**Minimum direct gaps across a set of crystals that contain gallium**

The table gives calculated values of the minimum direct gaps for 15 crystals that contain gallium. The calculations were done in VASP 6.6.1 with evGW0@r2SCAN. The crystal structures used here had been relaxed beforehand with a different method, HSE06. Unlike the other columns, the mean atomic mass was not calculated in the runs but simply worked out from the formula.

```
crystal,minimum direct gap (eV),mean atomic mass (u)
Sc3Al4GaN8 (Cm),4.7,27
Ga2TeSe (Ima2),0.6,87
ScGaB2O6 (R-3),8.3,23
GaBAsP (Pmm2),1.2,47
GaInAsP (Pmm2),1.2,73
GaN (wurtzite),3.5,42
AlGaAsP (Pmm2),2.3,51
La2ScGaO6 (C2/m),6.2,49
GaBAsP (R3m),2.2,47
Ga3In2As5 (Imm2),0.9,81
SrGaSiH (P3m1),1.8,47
Sc2GaN3 (C2/c),2.6,34
GaAlSb2 (P3m1),1.1,85
Ga2BAs2P (Imm2),1.4,55
Ga2Cu2Se3S (C2),1.1,67
```

As a rough trend, the minimum direct gap is smaller for crystals whose mean atomic mass is higher. An exception is AlGaAsP: its mean atomic mass is higher than that of GaBAsP (Pmm2) (51 u against 47 u), yet its minimum direct gap is larger (2.3 eV against 1.2 eV). Likewise, La2ScGaO6 does not follow the pattern when it is compared with Sc2GaN3. With 49 u for La2ScGaO6 and 34 u for Sc2GaN3, La2ScGaO6 has the higher mean atomic mass, but its minimum direct gap is larger (6.2 eV against 2.6 eV).